Table of density of states near the Fermi level, mean nearest-neighbour distance, surface energy and work function for films with (010) faces

PBEsol calculations in CP2K supply the density of states near the Fermi level, mean nearest-neighbour distance, surface energy and work function for the 12 films with (010) faces of this table.

```
crystal	crystal structure	film	DOS within 0.2 eV of the Fermi level (states/eV per atom)	mean nearest-neighbour distance (Å)	surface energy (J/m²)	work function (eV)
CoAgAs4(010)	P2_1/c	6.0 Å	0.3	2.3070	0.7	4.645
NiPtSi2(010)	Pmc2_1	17.3 Å	0.4	2.3198	2.4	4.931
Cu2GeSe2S(010)	Imm2	11.5 Å	0.2	2.2847	0.3	4.990
TiPtSi2(010)	Pmn2_1	5.5 Å	0.7	2.4952	1.9	4.047
NiPdSi2(010)	Pmc2_1	17.5 Å	0.4	2.3317	2.1	4.361
HfTi2CN2(010)	Immm	8.8 Å	0.3	2.1024	1.6	3.137
PtGe2(010)	Pnnm	9.3 Å	0.6	2.5002	1.4	4.516
VSn2(010)	Fddd	4.7 Å	1.0	2.5763	1.0	4.250
YGe(010)	Cmcm	5.4 Å	0.9	2.8787	1.1	2.667
VRuO4(010)	Cmmm	6.6 Å	0.7	1.8363	0.7	6.327
GaNiIrBi(010)	Pmn2_1	10.5 Å	0.6	2.4933	1.4	4.354
TaW(010)	Cmme	9.2 Å	0.8	2.7229	3.1	5.130
```

- In most cases, a crystal with a higher density of states near the Fermi level also has a larger mean nearest-neighbour distance.
- One exception is VRuO4(010). It has a higher density of states near the Fermi level than NiPtSi2(010), 0.7 states/eV per atom against 0.4 states/eV per atom, but a smaller mean nearest-neighbour distance, 1.8363 Å against 2.3198 Å.
- VSn2(010) has the highest density of states near the Fermi level in the table (1.0 states/eV per atom). The lowest belongs to Cu2GeSe2S(010) (0.2 states/eV per atom).